## Data set on sheets that contain sulfur, with electron affinity, minimum direct gap and ionisation energy

PBE calculations in CP2K gave the electron affinity, minimum direct gap and ionisation energy listed here for 11 sheets that contain sulfur. Relaxation of the structures had been done with PBE+D3(BJ), ahead of the calculations listed here.

```
crystal                   form  electron affinity (eV)  minimum direct gap (eV)  ionisation energy (eV)
Re3S4Cl               2 layers                     5.2                    1.441                   6.600
Sb2S3                 3 layers                     4.4                    1.350                   5.541
WS2      turned 180°, S over S                     3.6                    1.983                   5.336
ZrHfS4                2 layers                     5.4                    1.070                   6.445
NbS2Cl2           single layer                     4.0                    1.630                   5.620
PtSnS4                2 layers                     5.1                    1.241                   6.169
HfS2                  3 layers                     5.3                    2.021                   6.537
PtSeS                 3 layers                     4.6                    0.640                   4.849
PtS2                  4 layers                     4.8                    1.012                   5.290
Hf3TiS8           single layer                     5.6                    0.728                   6.371
HfSn2S6           single layer                     5.8                    1.535                   6.862
```

In ionisation energy, the table spanned 4.849 eV (PtSeS) to 6.862 eV (HfSn2S6). A tendency showed between electron affinity and ionisation energy: the two mostly rose together. The comparison of PtS2 with NbS2Cl2 ran the other way. With 4.8 eV against 4.0 eV, PtS2 had the larger electron affinity, yet its ionisation energy of 5.290 eV was lower than the 5.620 eV of NbS2Cl2. Averaged over the 4 crystals that contain hafnium, the ionisation energy was 6.554 eV. For the rest it was 5.629 eV.